For 6 point defects in crystals that contain aluminium, the defect formation energy, maximum shift of a host atom and outward shift of the neighbours were calculated with LDA using SIESTA, and the results are collected below.

```
crystal    crystal structure                                            defect  defect formation energy (eV)  max. shift of a host atom (Å)  mean outward shift of neighbours (Å)
Al4CoIr               P4/mmm                      Al vacancy, cell of 23 atoms                         2.155                           0.21                                  -0.1
LiAlH4                I4_1/a               Al-on-Li antisite, cell of 60 atoms                         2.931                           0.16                                   0.0
Al2Cu                 I4/mcm                      Al vacancy, cell of 23 atoms                         1.307                           0.17                                   0.0
Al4In2P5N                 Cm  P-on-Al antisite (site 3 of 4), cell of 24 atoms                         2.312                           0.12                                   0.0
AlIn2SbP2              P-3m1                      In vacancy, cell of 23 atoms                         0.862                           0.39                                   0.1
AlF3               ReO3 type                      Al vacancy, cell of 31 atoms                        18.520                           0.02                                   0.0
```

The highest defect formation energy belongs to the Al vacancy in AlF3, and the lowest to the In vacancy in AlIn2SbP2. The defect formation energy mostly falls as the maximum shift of a host atom rises. The Al vacancy in Al4CoIr and the Al vacancy in Al2Cu go against this: the Al vacancy in Al4CoIr has a maximum shift of a host atom of 0.21 Å and the Al vacancy in Al2Cu one of 0.17 Å, but the defect formation energy is 2.155 eV for the Al vacancy in Al4CoIr and 1.307 eV for the Al vacancy in Al2Cu, so that of the Al vacancy in Al4CoIr is higher. The defects carry no charge, and the energies assume atoms are exchanged with the pure elements.